## Table of crystals of space group P4/mmm with formation energy, elastic constant C44 and elastic constant C11

Below are 9 crystals of space group P4/mmm with their formation energy, elastic constant C44 and elastic constant C11. All values are calculated: PET-OMAD-S, run in UPET 0.3.1.

| crystal | formation energy (eV/atom) | C44 (GPa) | C11 (GPa) |
|---|---|---|---|
| RhRe | -0.0760 | 213.18 | 640.72 |
| LiZnPt6 | -0.3552 | 109.95 | 280.63 |
| TaCu | 0.0873 | 98.32 | 258.07 |
| TiTa2Ru3 | -0.4592 | 87.93 | 344.37 |
| ZnPt | -0.5704 | 80.13 | 301.71 |
| Al4CuAg | 0.0793 | 36.58 | 163.29 |
| LaZnPt2 | -0.7314 | 27.35 | 102.85 |
| Zn2AsH | 0.1225 | 24.69 | 122.76 |
| LaAgPb5 | -0.1448 | 6.28 | 50.42 |

Where the elastic constant C44 is higher, the elastic constant C11 is mostly higher as well. Compare LiZnPt6 and TiTa2Ru3. The elastic constant C44 of LiZnPt6 is higher (109.95 GPa against 87.93 GPa), but its elastic constant C11, 280.63 GPa, is lower than that of TiTa2Ru3, 344.37 GPa.

TaCu and ZnPt break the tendency too. TaCu has the higher elastic constant C44 (98.32 GPa against 80.13 GPa), yet its elastic constant C11 is lower (258.07 GPa against 301.71 GPa). The elastic constant C11 is highest for RhRe, with 640.72 GPa, and lowest for LaAgPb5, with 50.42 GPa.